## Minimum direct gaps computed for crystals of space group Pa-3

Calculations with SCAN in VASP were carried out for 8 crystals of space group Pa-3, and the resulting minimum direct gaps are tabulated below. All structures had been relaxed with PBEsol before the values were calculated. Unlike the other values, the mean atomic mass is obtained from the formula alone.

```
crystal  mean atomic mass (u)  minimum direct gap (eV)
CdS2                    58.84                     1.90
PtP2                    85.68                     1.99
FeS2                    39.99                     0.89
CdSe2                   90.12                     1.24
ZnSe2                   74.44                     1.24
RuS2                    55.06                     1.11
OsS2                    84.78                     0.46
RuSe2                   86.34                     0.73
```

PtP2 has the largest minimum direct gap of the table, 1.99 eV, and OsS2 the smallest, 0.46 eV. No systematic connection between the mean atomic mass and the minimum direct gap can be made out from the values listed. Despite almost equal values of mean atomic mass, 85.68 u for PtP2 and 86.34 u for RuSe2, the minimum direct gap is 1.99 eV for the one and 0.73 eV for the other.